Calculations with PBE+U in VASP gave the volume per atom, net spin moment per atom and formation energy of 9 crystals that contain fluorine. The table below shows the results. Unlike the other values, the mean atomic mass follows directly from the formula.

```
crystal     structure  volume per atom (Å³)  net moment per atom (μB)  mean atomic mass (u)  formation energy (eV/atom)
FeSO3F         P2_1/c                  12.9                     0.000                    26                       −1.85
Na3CrF6        P2_1/c                  13.0                     0.300                    23                       −3.08
AlCoAg2F7        Imma                  13.3                     0.000                    40                       −2.51
K4ZnCo3F12       Cmmm                  14.0                     0.150                    31                       −2.69
Li2VMnF10         P-1                  14.8                     0.286                    22                       −2.93
BaInFeF7         C2/c                  15.0                     0.400                    44                       −3.17
RbZnFeF6         Imma                  16.2                     0.000                    36                       −2.78
RbK3Mn2F12      P-4m2                  16.8                     0.333                    30                       −2.91
Cs3CrF7        P4/mbm                  21.3                     0.182                    53                       −2.97
```

Most crystals with a larger net spin moment per atom show a lower formation energy. RbK3Mn2F12 and Cs3CrF7 are an exception. RbK3Mn2F12 has the larger net spin moment per atom (0.333 μB against 0.182 μB). Yet its formation energy is higher, at −2.91 eV/atom against −2.97 eV/atom.